**The change in volume per atom, distance to the site's neighbours and maximum gap near the Fermi level of selected calcium-doped crystals, as calculated**

The data set covers 8 calcium-doped crystals. For each of them the change in volume per atom, distance to the site's neighbours and maximum gap near the Fermi level were calculated in the unnamed plane-wave code with r2SCAN+D3(BJ)-ATM, and the results are listed in the table.

```json
[
  {"crystal": "MgO2", "crystal structure": "Pa-3", "defect": "Ca-doped, cell of 48 atoms", "change in volume (%)": 2.255, "mean distance to neighbours (Å)": 2.2738, "max. gap near the Fermi level (eV)": 4.61},
  {"crystal": "ZrO2", "crystal structure": "P4_2/nmc", "defect": "Ca-doped, cell of 48 atoms", "change in volume (%)": 1.058, "mean distance to neighbours (Å)": 2.2815, "max. gap near the Fermi level (eV)": 4.56},
  {"crystal": "LaY3O6", "crystal structure": "P3m1", "defect": "Ca-doped, cell of 40 atoms", "change in volume (%)": 0.431, "mean distance to neighbours (Å)": 2.3084, "max. gap near the Fermi level (eV)": 4.52},
  {"crystal": "SrSiO3", "crystal structure": "cubic perovskite", "defect": "Ca-doped, cell of 40 atoms", "change in volume (%)": -0.859, "mean distance to neighbours (Å)": 2.5463, "max. gap near the Fermi level (eV)": 4.00},
  {"crystal": "Ga2O3", "crystal structure": "C2/m", "defect": "Ca-doped, cell of 30 atoms", "change in volume (%)": 4.141, "mean distance to neighbours (Å)": 2.1322, "max. gap near the Fermi level (eV)": 2.94},
  {"crystal": "Bi2Se3", "crystal structure": "R-3m", "defect": "Ca-doped, cell of 35 atoms", "change in volume (%)": -1.129, "mean distance to neighbours (Å)": 2.9568, "max. gap near the Fermi level (eV)": 0.91},
  {"crystal": "Cu2ZnSnS4", "crystal structure": "I-4", "defect": "Ca-doped, cell of 32 atoms", "change in volume (%)": 1.308, "mean distance to neighbours (Å)": 2.6355, "max. gap near the Fermi level (eV)": 0.61},
  {"crystal": "Mg2Ge", "crystal structure": "antifluorite", "defect": "Ca-doped, cell of 24 atoms", "change in volume (%)": 2.660, "mean distance to neighbours (Å)": 2.8286, "max. gap near the Fermi level (eV)": 0.56}
]
```

Of all entries, Ca-doped Bi2Se3 has the largest distance to the site's neighbours, at 2.9568 Å, while Ca-doped Ga2O3 has the smallest distance to the site's neighbours, at 2.1322 Å. As a rule, though not without exceptions, the crystals whose distance to the site's neighbours is larger are those whose maximum gap near the Fermi level is smaller.

An example that runs the other way is Ca-doped ZrO2, whose distance to the site's neighbours of 2.2815 Å is larger than the 2.1322 Å of Ca-doped Ga2O3, while its maximum gap near the Fermi level, 4.56 eV, is larger than the 2.94 eV found for Ca-doped Ga2O3. The mean distance to the site's neighbours is 2.3084 Å among the 5 crystals that contain oxygen and 2.8070 Å among the rest.